Listed below are 7 crystals of space group Cmmm together with their minimum optical phonon frequency, Young's modulus, bulk modulus and maximum zone-centre phonon frequency without LO shift, as calculated with MACE-MPA-0 in MACE.

| crystal | min. optical phonon at Γ (cm⁻¹) | Young's modulus (GPa) | bulk modulus (GPa) | max. phonon at Γ, no LO shift (cm⁻¹) |
|---|---|---|---|---|
| HfSiSn2O8 | 115 | 271 | 196 | 786.4 |
| IrRuO4 | 149 | 226 | 254 | 633.4 |
| Sc2AlGa | -74 | 112 | 76 | 290.0 |
| ZnFe5 | 97 | 184 | 173 | 274.8 |
| Fe2CoRh | 126 | 220 | 204 | 272.3 |
| LaGaInNi | 58 | 90 | 67 | 205.3 |
| CuGe3Te4 | -48 | 58 | 50 | 162.6 |

Of the crystals in the table, HfSiSn2O8 has the highest Young's modulus, at 271 GPa, and CuGe3Te4 the lowest, at 58 GPa. There is a general tendency for the Young's modulus to be higher where the bulk modulus is higher. One exception is IrRuO4: its bulk modulus of 254 GPa is higher than that of HfSiSn2O8 (196 GPa), but its Young's modulus, 226 GPa, is lower than the 271 GPa of HfSiSn2O8.

One point about the table is easily missed by newcomers: a negative frequency denotes an imaginary one, and an imaginary frequency means the structure cannot be stable in this form.